**Calculated electron affinity and minimum direct gap for films with (11-20) faces**

For 10 films with (11-20) faces, the electron affinity and minimum direct gap were calculated with BLYP, using VASP, and are collected in the following table. Before these calculations, the structures were relaxed with PBE.

```
crystal	crystal structure	film	electron affinity (eV)	minimum direct gap (eV)
Pb5SeS4(11-20)	R-3m	4.3 Å	2.908	1.681
SiGe5(11-20)	P3m1	8.1 Å, H-capped	3.338	1.327
MgZnO2(11-20)	P3m1	6.6 Å	3.433	2.274
SnPbTe2(11-20)	R-3m	9.2 Å	3.635	0.823
GaCuAsBr(11-20)	R3m	8.1 Å	3.687	1.303
CdTe(11-20)	wurtzite	11.7 Å	3.776	1.357
CdPbTe2(11-20)	R-3m	9.0 Å	3.853	1.215
MgSnAs2(11-20)	R3m	4.3 Å	3.905	1.286
CaCd2As2(11-20)	P-3m1	6.7 Å	4.005	0.174
InAuTe2(11-20)	R3m	9.3 Å	4.076	0.731
```

The largest electron affinity in the table is found for InAuTe2(11-20) (4.076 eV), and the smallest for Pb5SeS4(11-20) (2.908 eV). The electron affinity and the minimum direct gap broadly run in opposite directions: the crystals with a larger electron affinity mostly have a smaller minimum direct gap. An exception is seen with CdTe(11-20) and SnPbTe2(11-20): CdTe(11-20) has the larger electron affinity (3.776 eV against 3.635 eV), yet its minimum direct gap (1.357 eV) is larger than that of SnPbTe2(11-20) (0.823 eV). For the 3 crystals that contain cadmium, the mean electron affinity is 3.878 eV. For the remaining ones, it is 3.569 eV.